Mean nearest-neighbour distance and surface energy of films with (10-11) faces

Calculations with EAM in LAMMPS 22 Jul 2025 gave the mean nearest-neighbour distance and surface energy of 9 films with (10-11) faces. The table below shows the results.

```
crystal          crystal structure    film  mean nearest-neighbour distance (Å)  surface energy (J/m²)
Co2Ni2Cu(10-11)               R-3m   4.2 Å                                 2.42                    2.1
AlCu(10-11)                   R-3m   4.8 Å                                 2.45                    1.3
FeNi2Pt2(10-11)               R-3m   4.6 Å                                 2.46                    2.2
Pd4Mo(10-11)                  R-3m   7.1 Å                                 2.66                    1.7
Ag6Au7(10-11)                 R-3m   4.6 Å                                 2.70                    0.9
AlAg4(10-11)                  R-3m   5.0 Å                                 2.75                    1.1
MgAl2(10-11)                 P-3m1   5.1 Å                                 2.82                    0.7
Ag(10-11)                 P6_3/mmc  11.4 Å                                 2.86                    0.7
Mg(10-11)                     R-3m  11.0 Å                                 3.14                    0.4
```

Most crystals with a larger mean nearest-neighbour distance show a lower surface energy. Compare FeNi2Pt2(10-11) and Co2Ni2Cu(10-11). The mean nearest-neighbour distance is 2.46 Å for FeNi2Pt2(10-11) and 2.42 Å for Co2Ni2Cu(10-11). The surface energy is 2.2 J/m² for FeNi2Pt2(10-11) and 2.1 J/m² for Co2Ni2Cu(10-11). So FeNi2Pt2(10-11) has the larger mean nearest-neighbour distance but the higher surface energy. A similar mean nearest-neighbour distance does not mean a similar surface energy. AlCu(10-11) and FeNi2Pt2(10-11) have a mean nearest-neighbour distance of 2.45 Å and 2.46 Å, but a surface energy of 1.3 J/m² and 2.2 J/m². Mg(10-11) has the largest mean nearest-neighbour distance in the table (3.14 Å). The smallest belongs to Co2Ni2Cu(10-11) (2.42 Å).